## Results for iron-doped crystals: maximum atomic spin moment and maximum atomic orbital moment

Below are the maximum atomic spin moment and maximum atomic orbital moment of 6 iron-doped crystals, all calculated with PBEsol+SOC using VASP. Before these calculations, I relaxed the crystal structures with HSE06.

| crystal | crystal structure | defect | max. spin moment of an atom (μB) | max. orbital moment of an atom (μB) |
|---|---|---|---|---|
| Al2O3 | R-3c | Fe-doped, cell of 40 atoms | 3.991 | 0.02 |
| BN | wurtzite | Fe-doped, cell of 72 atoms | 3.621 | 0.03 |
| Al4C3 | R-3m | Fe-doped, cell of 49 atoms | 3.295 | 0.04 |
| SiO2 | I-42d | Fe-doped, cell of 24 atoms | 3.047 | 0.02 |
| BaLa2PdO5 | P4/mbm | Fe-doped, cell of 36 atoms | 1.917 | 0.22 |
| B | R-3m | Fe-doped, cell of 48 atoms | 0.635 | 0.01 |

At the top of the maximum atomic orbital moment range is Fe-doped BaLa2PdO5 with 0.22 μB, and at the bottom is Fe-doped B with 0.01 μB. The maximum atomic spin moment does not follow the maximum atomic orbital moment in any clear way here.